**Computed density and volume per atom for crystals of three elements**

Here I report calculated density and volume per atom for 12 crystals of three elements. All values come from PBEsol calculations carried out in Quantum ESPRESSO.

```
crystal            density (g/cm³)  volume per atom (Å³)
NiRuGe2 (P2_1)                9.58                  13.2
Cu2PdH2 (I4/mmm)              9.11                   8.6
NbRuN2 (Pmm2)                 8.81                  10.5
TiTaB4 (P6/mmm)               8.67                   8.7
TiNbN2 (I4_1/amd)             7.06                   9.9
Be3CdTe4 (Cm)                 5.41                  25.0
Ti5V3Si8 (Cmmm)               4.72                  13.6
Si6Ge5C (C2)                  3.98                  18.9
Al2AsN (Cm)                   3.81                  15.6
Ca4Te3Se (P-4m2)              3.64                  35.5
K4ZnAs2 (R-3m)                2.51                  35.2
Li8SeS3 (Pm-3m)               2.04                  15.7
```

In general, the volume per atom is smaller where the density is higher, although the trend is not strict. An exception is found for NiRuGe2 and TiTaB4: the density of NiRuGe2 is higher (9.58 g/cm³ against 8.67 g/cm³), yet its volume per atom is larger (13.2 Å³ against 8.7 Å³).

The atoms of NiRuGe2 are heavier on average than those of TiTaB4 (76 u against 45 u). Because density is the mean atomic mass divided by the volume per atom, this is why NiRuGe2 is denser, in spite of its larger volume per atom. Be3CdTe4 and Al2AsN form a further counterexample. Here Be3CdTe4 has the higher density, 5.41 g/cm³ compared with 3.81 g/cm³ for Al2AsN, whereas its volume per atom, 25.0 Å³, is larger than the 15.6 Å³ found for Al2AsN. Although Be3CdTe4 has the larger volume per atom, it is the denser of the two, because its atoms are heavier on average: 81 u against 36 u for Al2AsN. Since density is the mean atomic mass divided by the volume per atom, this mass difference fully accounts for the result.